We calculated the density of states near the Fermi level and maximum atomic spin moment of 16 films with (10-10) faces with PBE, using GPAW, and list them in the table.

```
crystal              crystal structure                     film  DOS within 0.2 eV of the Fermi level (states/eV per atom)  max. spin moment of an atom (μB)
Mn3Zn3Te4Se2(10-10)                  –  11 Å, Se at the surface                                                      0.278                               4.2
MnNiTe2(10-10)                   P-3m1                   14.1 Å                                                      0.547                               3.7
MnSb(10-10)                  NiAs type                    7.1 Å                                                      0.597                               3.3
FeNi(10-10)                       R-3m                    3.6 Å                                                      1.194                               2.9
Fe2Ni(10-10)                     P-3m1                    7.0 Å                                                      0.930                               2.8
FeBC(10-10)                     P6_3mc                    4.7 Å                                                      0.507                               2.5
FeTe(10-10)                  NiAs type                    3.6 Å                                                      0.974                               2.4
FeSe(10-10)                   wurtzite                   10.1 Å                                                      0.679                               2.3
CoAg(10-10)                       R-3m                    3.9 Å                                                      1.587                               1.9
CoRh(10-10)                  NiAs type                    9.2 Å                                                      1.334                               1.9
FeGe(10-10)                     P6/mmm                   15.8 Å                                                      0.786                               1.9
Co(10-10)                          hcp                    8.6 Å                                                      0.955                               1.8
Co4Rh(10-10)                         –  11 Å, Rh at the surface                                                      1.009                               1.8
CoCu(10-10)                  NiAs type                    6.5 Å                                                      1.031                               1.7
CoRu3(10-10)                         –   9 Å, Co at the surface                                                      1.288                               1.6
NiRu3(10-10)                         –   9 Å, Ni at the surface                                                      1.607                               0.0
```

At 4.2 μB, the maximum atomic spin moment of Mn3Zn3Te4Se2(10-10) is the largest in the table. At the other end stands NiRu3(10-10), whose maximum atomic spin moment of 0.0 μB is the smallest. The maximum atomic spin moment and the density of states near the Fermi level largely run against each other: a larger maximum atomic spin moment usually comes with a lower density of states near the Fermi level. Not every pair fits, however. Compared with FeGe(10-10), FeNi(10-10) has the larger maximum atomic spin moment, 2.9 μB against 1.9 μB, and still its density of states near the Fermi level of 1.194 states/eV per atom is higher than the 0.786 states/eV per atom of FeGe(10-10). The mean maximum atomic spin moment is 3.7 μB for the 3 crystals that contain manganese and 2.0 μB for those that do not.